We begin with a table of 10 films with (010) faces, giving the ionisation energy, electron affinity, mean nearest-neighbour distance and minimum direct gap of each as calculated with PBE in the program GPAW.

```
crystal        crystal structure    film  ionisation energy (eV)  electron affinity (eV)  mean nearest-neighbour distance (Å)  minimum direct gap (eV)
BaSeS(010)                    Cc   9.9 Å                    4.37                    3.14                                 2.56                      1.2
Ga3SbAs2(010)               Imm2  12.5 Å                    4.59                    4.02                                 2.53                      0.6
GaAlSb2(010)                  Cm  11.0 Å                    4.69                    4.07                                 2.78                      0.7
GaInAs2(010)                  Cm  10.5 Å                    4.89                    4.16                                 2.53                      0.7
Al2GaAs3(010)               Imm2   6.1 Å                    5.18                    4.83                                 2.47                      0.7
InCuSeS(010)                  Cc   4.0 Å                    5.40                    4.04                                 2.36                      1.4
Ga2Se3(010)                   Cc  12.0 Å                    5.45                    4.16                                 2.40                      1.3
HfTiS4(010)                   Pc  12.4 Å                    6.19                    5.19                                 2.40                      1.0
Ag2O3(010)                  Fdd2  13.0 Å                    6.62                    6.39                                 1.99                      0.3
TiSiO4(010)               Pmn2_1   9.0 Å                    7.57                    4.68                                 1.81                      3.1
```

The largest mean nearest-neighbour distance in the table belongs to GaAlSb2(010), at 2.78 Å, and the smallest to TiSiO4(010), at 1.81 Å. As a general tendency, where the ionisation energy is higher, the mean nearest-neighbour distance is smaller. This does not hold for every pair. Although the ionisation energy of HfTiS4(010) (6.19 eV) is higher than that of InCuSeS(010) (5.40 eV), the mean nearest-neighbour distance of HfTiS4(010) is larger: 2.40 Å against 2.36 Å.